Calculated mean nearest-neighbour distance and work function of films that contain palladium

The following table reports calculated mean nearest-neighbour distance and work function for 14 films that contain palladium, obtained with PBEsol in GPAW 26.7.0.

```
crystal,crystal structure,film,mean nearest-neighbour distance (Å),work function (eV)
PdF4(100),I4_1md,9.9 Å,1.89,8.7
MgInPd6(100),–,"8 Å, Mg at the surface",2.71,4.6
GaPd2(001),Pnma,3.9 Å,2.50,4.7
Au3Pd2(100),C2/m,4.0 Å,2.74,5.2
PdF2(001),rutile,6.9 Å,2.02,5.5
Y2Pd2Pb(100),P4/mbm,7.7 Å,2.84,3.3
PdSeS(100),Pca2_1,11.5 Å,2.28,4.8
Ni3Pd2(001),–,"9 Å, Pd at the surface",2.45,5.2
AuPdSn8(010),C222,5.8 Å,2.75,4.2
HfPdSi(010),Pnma,3.8 Å,2.55,4.6
LuScInPd2(100),–,"8 Å, Sc at the surface",2.74,3.4
Li2GaPd(110),F-43m,12.8 Å,2.55,3.8
Hf2Pd(110),I4/mmm,11.5 Å,2.77,4.0
PdPtTe4(001),P2_1/c,10.0 Å,2.68,4.5
```

Of all entries, the mean nearest-neighbour distance is largest for Y2Pd2Pb(100), at 2.84 Å, and smallest for PdF4(100), at 1.89 Å. The work function and the mean nearest-neighbour distance are inversely correlated: where the work function is larger, the mean nearest-neighbour distance is usually smaller. Comparing Au3Pd2(100) and HfPdSi(010) shows a deviation from this behaviour, since Au3Pd2(100) combines a larger work function (5.2 eV against 4.6 eV) with a mean nearest-neighbour distance that is larger (2.74 Å against 2.55 Å).